# Crystals that contain germanium: density, refractive index, volume per atom and static permittivity

Calculated values (r2SCAN, the unnamed code) of the density, refractive index, volume per atom and static permittivity are tabulated for 6 crystals that contain germanium.

```json
[
  {"crystal": "ThGeO4", "structure": "I4_1/a", "density (g/cm³)": 8.0, "long-wavelength refractive index": 2.0, "volume per atom (Å³)": 12.770, "static relative permittivity": 18.81},
  {"crystal": "GeSnO4", "structure": "P2/c", "density (g/cm³)": 6.8, "long-wavelength refractive index": 2.0, "volume per atom (Å³)": 10.436, "static relative permittivity": 12.81},
  {"crystal": "Ba2SiGeN4", "structure": "I-4", "density (g/cm³)": 5.9, "long-wavelength refractive index": 2.4, "volume per atom (Å³)": 15.091, "static relative permittivity": 19.37},
  {"crystal": "SiGeN2O", "structure": "P2_1", "density (g/cm³)": 3.8, "long-wavelength refractive index": 1.9, "volume per atom (Å³)": 12.810, "static relative permittivity": 6.46},
  {"crystal": "Ge2SeS3", "structure": "C2", "density (g/cm³)": 3.5, "long-wavelength refractive index": 2.4, "volume per atom (Å³)": 25.270, "static relative permittivity": 8.33},
  {"crystal": "TiSiGeSnO8", "structure": "P1", "density (g/cm³)": 3.0, "long-wavelength refractive index": 1.6, "volume per atom (Å³)": 18.296, "static relative permittivity": 5.26}
]
```

A tendency is seen for the density to be lower in crystals whose volume per atom is larger. Against the tendency, the density of ThGeO4 is higher than that of GeSnO4 (8.0 g/cm³ against 6.8 g/cm³), although ThGeO4 has the larger volume per atom (12.770 Å³ against 10.436 Å³).